## Calculated density, maximum zone-centre phonon frequency without LO shift and mean nearest-neighbour distance for crystals that contain barium

Below are calculated density, maximum zone-centre phonon frequency without LO shift and mean nearest-neighbour distance for 12 crystals that contain barium. Method: PET-OMat-S, program: UPET 0.3.1.

| crystal | density (g/cm³) | max. phonon at Γ, no LO shift (cm⁻¹) | mean nearest-neighbour distance (Å) |
|---|---|---|---|
| BaBi2 (Cmcm) | 7.985 | 105.3 | 3.3931 |
| BaTiGa4 (P6/mmm) | 5.787 | 228.5 | 2.7474 |
| Ba2MgS3 (P-3m1) | 3.933 | 280.1 | 2.9819 |
| BaNa2BrN (P4/mmm) | 3.557 | 314.8 | 2.6965 |
| Ba2NCl (R-3m) | 4.691 | 321.5 | 2.9563 |
| Ba2MgHgO4 (P4/mmm) | 6.035 | 606.6 | 2.1984 |
| Ba2La2CuO6 (I4/mmm) | 6.123 | 623.6 | 2.2555 |
| Ba2NbAlO6 (P4/mmm) | 6.111 | 671.7 | 2.1636 |
| Ba2ZrPbO6 (P4/mmm) | 7.049 | 685.4 | 2.2964 |
| Ba2CoMoO6 (Fm-3m) | 6.371 | 709.7 | 2.1545 |
| Ba2NiMoO6 (Fm-3m) | 6.428 | 733.0 | 2.1502 |
| BaSr2Sn3O9 (P-3m1) | 6.346 | 747.0 | 2.2273 |

The maximum zone-centre phonon frequency without LO shift runs from 105.3 cm⁻¹ for BaBi2 up to 747.0 cm⁻¹ for BaSr2Sn3O9. On the whole, mean nearest-neighbour distance goes down as maximum zone-centre phonon frequency without LO shift goes up: where the maximum zone-centre phonon frequency without LO shift is higher, the mean nearest-neighbour distance tends to be smaller. This does not hold for Ba2ZrPbO6 and Ba2MgHgO4, though: the maximum zone-centre phonon frequency without LO shift of Ba2ZrPbO6 is higher (685.4 cm⁻¹ compared with 606.6 cm⁻¹), yet its mean nearest-neighbour distance is larger than that of Ba2MgHgO4 (2.2964 Å compared with 2.1984 Å). The same thing happens with BaSr2Sn3O9 and Ba2NbAlO6. With 747.0 cm⁻¹, BaSr2Sn3O9 has the higher maximum zone-centre phonon frequency without LO shift (against 671.7 cm⁻¹ for Ba2NbAlO6), but its mean nearest-neighbour distance is larger: 2.2273 Å against 2.1636 Å. For the 7 crystals that contain oxygen, the maximum zone-centre phonon frequency without LO shift averages 682.4 cm⁻¹. The others average 250.0 cm⁻¹.